So we have 8 films with (010) faces. For each, the table shows the ionisation energy and band gap, calculated with RPBE. The code was Quantum ESPRESSO. We didn't relax the structures in this step. They'd been relaxed with PBEsol before.

```
crystal,crystal structure,film,ionisation energy (eV),band gap (eV)
NbNO(010),P2_1/c,10.0 Å,2.95,0.7
HfO2(010),P2_1/c,10.3 Å,3.43,1.6
ZnHg2Te2S(010),Imm2,8.8 Å,4.74,0.6
CdHg2Te3(010),–,"14 Å, Te at the surface",4.92,0.7
NaBS2(010),P2_1/c,8.2 Å,5.07,2.2
CdHg2Te2Se(010),–,"14 Å, Se at the surface",5.09,0.4
AlInAsP(010),Cc,12.2 Å,5.22,1.3
AlGa2AsP2(010),Imm2,7.8 Å,5.25,1.2
```

Which crystal has the highest ionisation energy? That's AlGa2AsP2(010), at 5.25 eV. The lowest belongs to NbNO(010), at 2.95 eV. Compare the band gap with the ionisation energy. There's no clear pattern in this table.